**Point defects in crystals that contain oxygen: defect formation energy, maximum shift of a host atom and gap between filled and empty levels**

We run the unnamed code with PBEsol on 15 point defects in crystals that contain oxygen and report their calculated defect formation energy, maximum shift of a host atom and gap between filled and empty levels in the table.

```
crystal       crystal structure                                               defect  defect formation energy (eV)  max. shift of a host atom (Å)  gap between filled and empty levels (eV)
Sr2ZrTiO6                  I4/m                         Zr vacancy, cell of 39 atoms                         15.87                            0.6                                       0.0
LaBi2IO4                 P4/mmm                          I vacancy, cell of 31 atoms                          2.39                            0.0                                       0.0
Mg2AlInP2O10               P2_1                    Li interstitial, cell of 33 atoms                         −0.28                            0.7                                       0.0
InGaZnO4                    R3m  O vacancy (next to 1 Ga and 3 Zn), cell of 27 atoms                          4.33                            0.2                                       0.6
LaOF                       R-3m                         La vacancy, cell of 23 atoms                         14.18                            0.2                                       0.1
Al2Ga2SiO8                 C2/m  O vacancy (next to 1 Al and 2 Si), cell of 38 atoms                          6.01                            0.3                                       2.6
Na6S5O                     P31m          Na vacancy (11-fold site), cell of 35 atoms                          2.03                            0.7                                       0.0
Al2Ga2GeO8                 C2/m  O vacancy (next to 2 Al and 1 Ge), cell of 25 atoms                          5.35                            0.2                                       1.7
HfO2                   P4_2/nmc                    Hf interstitial, cell of 49 atoms                         14.88                            0.2                                       0.9
PbO2                       Pbcn                         Pb vacancy, cell of 23 atoms                          9.75                            0.4                                       0.0
ZrHf2TiO8                 P-42m                         Hf vacancy, cell of 47 atoms                         16.47                            0.3                                       0.0
Mn2FeCuO6                    R3                         Cu vacancy, cell of 39 atoms                          0.37                            0.1                                       0.0
GaInCu2O4                  C2/m                         Cu vacancy, cell of 31 atoms                          1.03                            0.1                                       0.0
CaFeP2O7                    P-1                     O interstitial, cell of 45 atoms                         −0.34                            0.7                                       0.5
Si2SnO6                      C2                         Sn vacancy, cell of 35 atoms                         12.19                            0.3                                       0.3
```

The Hf vacancy in ZrHf2TiO8 shows the highest defect formation energy in the table (16.47 eV), while the O interstitial in CaFeP2O7 shows the lowest (−0.34 eV). Across the table, the gap between filled and empty levels gives no clear guide to the defect formation energy. Splitting the table, we find a mean defect formation energy of 1.69 eV for the 3 crystals that contain indium and of 8.26 eV for all others.

All defects here carry no charge. Their energies assume that atoms are exchanged with the pure elements.